Calculated band gap and formation energy of crystals that contain sodium

Calculations with PBE+D3(BJ), performed in GPAW, provide the band gap and formation energy of the 6 crystals that contain sodium gathered in the following table. The mean atomic mass listed in the table follows from the formula alone and was not computed.

```
crystal              mean atomic mass (u)  band gap (eV)  formation energy (eV/atom)
K2Na2Br2O (I4/mmm)                     43          1.217                      -1.535
Rb2Na2Br2O (I4/mmm)                    56          0.998                      -1.480
Cs2Na2Br2O (I4/mmm)                    70          0.990                      -1.464
NaS2 (CdI2 type)                       29          0.000                       0.070
Na2Ga2Se3S (P3m1)                      57          0.000                      -0.128
Na2PH2Cl (Pm)                          19          0.000                      -0.652
```

In most cases, a crystal with a larger band gap than another has a lower formation energy. When one element is replaced by the next down its group of the periodic table, the band gap falls at each step: K2Na2Br2O 1.217 eV, Rb2Na2Br2O 0.998 eV, Cs2Na2Br2O 0.990 eV. For the 3 entries that contain oxygen, the mean band gap comes to 1.068 eV. The other entries average 0.000 eV.